Table of ionisation energy, electron affinity and minimum direct gap for films with (11-20) faces

The table lists the ionisation energy, electron affinity and minimum direct gap of 9 films with (11-20) faces, calculated with PBE+D4 in CP2K. The structures used here had been relaxed with PBEsol in a previous step.

| crystal | crystal structure | film | ionisation energy (eV) | electron affinity (eV) | minimum direct gap (eV) |
|---|---|---|---|---|---|
| Al3Ga2SbAs4(11-20) | R3m | 6.1 Å | 5.112 | 4.955 | 0.157 |
| In2AsN(11-20) | P3m1 | 7.7 Å | 4.889 | 4.485 | 0.490 |
| InCuO2(11-20) | P6_3/mmc | 8.3 Å | 4.454 | 4.301 | 0.155 |
| InAlN2(11-20) | P3m1 | 9.9 Å | 5.315 | 4.220 | 1.095 |
| Ga2InSb2As(11-20) | P3m1 | 4.3 Å | 4.801 | 3.650 | 1.425 |
| GaAs(11-20) | wurtzite | 4.0 Å | 5.318 | 3.542 | 1.776 |
| GaAlN2(11-20) | P3m1 | 9.4 Å | 5.807 | 3.439 | 2.369 |
| BaCa2S3(11-20) | P-3m1 | 6.2 Å | 3.853 | 2.397 | 1.456 |
| CsRbH2(11-20) | R-3m | 10.7 Å | 2.933 | 0.951 | 2.139 |

Crystals with a larger electron affinity mostly have a smaller minimum direct gap. The tendency fails for Al3Ga2SbAs4(11-20) and InCuO2(11-20). Although Al3Ga2SbAs4(11-20) has the larger electron affinity, 4.955 eV against 4.301 eV, its minimum direct gap of 0.157 eV is larger than the 0.155 eV of InCuO2(11-20). The 4 crystals that contain indium have a mean electron affinity of 4.164 eV. For the others, the mean is 3.057 eV. The largest electron affinity belongs to Al3Ga2SbAs4(11-20) (4.955 eV). The smallest belongs to CsRbH2(11-20) (0.951 eV). With nearly equal electron affinity, 4.301 eV for InCuO2(11-20) and 4.220 eV for InAlN2(11-20), the two crystals still differ clearly in minimum direct gap, 0.155 eV compared with 1.095 eV.